Formation energy, degree of spin polarisation near the Fermi level and density of states at the Fermi level across crystals of two elements

I ran PBE calculations in GPAW for 6 crystals of two elements. The table gives their formation energy, degree of spin polarisation near the Fermi level and density of states at the Fermi level. The mean atomic mass is simply taken from the composition.

| crystal | formation energy (eV/atom) | degree of spin polarisation (%) | mean atomic mass (u) | DOS at the Fermi level (states/eV per atom) |
|---|---|---|---|---|
| VN (zinc blende) | -0.7835 | 55.5 | 32.47 | 1.19 |
| Fe3Ni2 (Immm) | -0.0136 | 52.8 | 56.98 | 0.90 |
| MnNi (CsCl type) | -0.0255 | 60.9 | 56.82 | 0.81 |
| Fe3Co2 (C2/m) | -0.0388 | 52.0 | 57.08 | 0.72 |
| VO2 (fluorite) | -1.9825 | 100.0 | 27.65 | 0.65 |
| VO2 (rutile) | -2.2932 | 98.0 | 27.65 | 0.50 |

VO2 (fluorite) has the highest degree of spin polarisation near the Fermi level in the table, at 100.0 %. Fe3Co2 has the lowest, at 52.0 %. Crystals with a higher degree of spin polarisation near the Fermi level mostly have a lower mean atomic mass. It is a tendency, not a strict rule. Against this, MnNi has a higher degree of spin polarisation near the Fermi level than VN (60.9 % against 55.5 %). Its mean atomic mass, 56.82 u, is higher than that of VN, 32.47 u. Split the table by whether the crystals contain vanadium. The 3 that do average 84.5 % in degree of spin polarisation near the Fermi level, the others 55.2 %.